### Table of density of states near the Fermi level and mean nearest-neighbour distance for films with (110) faces that contain molybdenum

Listed below are the density of states near the Fermi level and mean nearest-neighbour distance of 12 films with (110) faces that contain molybdenum. All values were calculated with PBEsol using GPAW 26.7.0.

\begin{tabular}{lrrrr}
\hline
crystal & crystal structure & film & DOS within 0.2 eV of the Fermi level (states/eV per atom) & mean nearest-neighbour distance (Å) \\
\hline
WMo2(110) & I4/mmm & 4.4 Å & 0.97 & 2.55 \\
Zr5Ru3Mo2(110) & – & 11 Å, Mo at the surface & 0.91 & 2.80 \\
NbMo(110) & CsCl type & 9.0 Å & 0.87 & 2.70 \\
WMo(110) & CsCl type & 8.9 Å & 0.83 & 2.65 \\
W3Mo2(110) & C2/m & 8.4 Å & 0.75 & 2.59 \\
TiMoSi2(110) & P2\_1/m & 9.2 Å & 0.63 & 2.45 \\
TiMoSi4(110) & F222 & 6.1 Å & 0.62 & 2.45 \\
CoMoSi(110) & half-Heusler & 5.8 Å & 0.62 & 2.31 \\
WMoSi4(110) & – & 9 Å, Mo at the surface & 0.47 & 2.53 \\
Mo6C5(110) & C2/m & 8.8 Å & 0.47 & 2.00 \\
W3Mo2Si10(110) & – & 11 Å, Mo at the surface & 0.43 & 2.54 \\
MoB4(110) & Immm & 7.6 Å & 0.26 & 1.82 \\
\hline
\end{tabular}

Crystals with a higher density of states near the Fermi level tend to have a larger mean nearest-neighbour distance as well. An exception is CoMoSi(110): its density of states near the Fermi level is higher than that of W3Mo2Si10(110) (0.62 states/eV per atom against 0.43 states/eV per atom), yet its mean nearest-neighbour distance is smaller (2.31 Å against 2.54 Å). The mean nearest-neighbour distance ranges from 1.82 Å for MoB4(110) to 2.80 Å for Zr5Ru3Mo2(110).